### Maximum gap near the Fermi level, defect formation energy and maximum shift of a host atom of point defects in crystals that contain hafnium

Here we compare 10 point defects in crystals that contain hafnium. For each one the table gives the maximum gap near the Fermi level, defect formation energy and maximum shift of a host atom. The values come from PBE+D3(BJ) calculations in VASP.

| crystal | crystal structure | defect | max. gap near the Fermi level (eV) | defect formation energy (eV) | max. shift of a host atom (Å) |
|---|---|---|---|---|---|
| ZrHfS4 | P-3m1 | O interstitial, cell of 37 atoms | 0.5 | −0.945 | 0.91 |
| HfSeS | P3m1 | S-on-Se antisite, +1% biaxial strain in the (0001) plane, cell of 27 atoms | 0.7 | −0.508 | 0.02 |
| HfS2 | CdI2 type | Cu interstitial, +1.5% biaxial strain in the (0001) plane, cell of 28 atoms | 0.9 | 0.462 | 0.06 |
| ZrHfSeS3 | P3m1 | Se-on-S antisite (site 3 of 3), cell of 24 atoms | 0.4 | 0.537 | 0.04 |
| HfSnSe3S | P3m1 | Se vacancy (site 2 of 3), cell of 23 atoms | 0.3 | 1.456 | 0.62 |
| HfNCl | Pmmn | Cl-on-N antisite, cell of 24 atoms | 1.8 | 1.908 | 0.41 |
| HfSnS4 | P-3m1 | S-on-Sn antisite, cell of 24 atoms | 0.9 | 2.788 | 0.10 |
| HfSnSe4 | P-3m1 | Sn vacancy, cell of 23 atoms | 0.3 | 2.869 | 0.98 |
| HfSe2 | CdI2 type | Hf vacancy, +1.5% biaxial strain in the (0001) plane, cell of 26 atoms | 0.6 | 6.139 | 0.99 |
| Hf2SeS3 | P3m1 | Hf vacancy (next to 6 S), cell of 23 atoms | 0.6 | 7.551 | 1.26 |

The maximum shift of a host atom and the defect formation energy tend to rise together. A larger maximum shift of a host atom usually goes with a higher defect formation energy. An exception is the O interstitial in ZrHfS4 against the Se-on-S antisite in ZrHfSeS3. Its maximum shift of a host atom is larger (0.91 Å against 0.04 Å), yet its defect formation energy is lower (−0.945 eV against 0.537 eV). At the top of the defect formation energy scale stands the Hf vacancy in Hf2SeS3, with 7.551 eV. At the bottom stands the O interstitial in ZrHfS4, with −0.945 eV.

We treat the defects as neutral. The energies refer to atoms exchanged with the pure elements.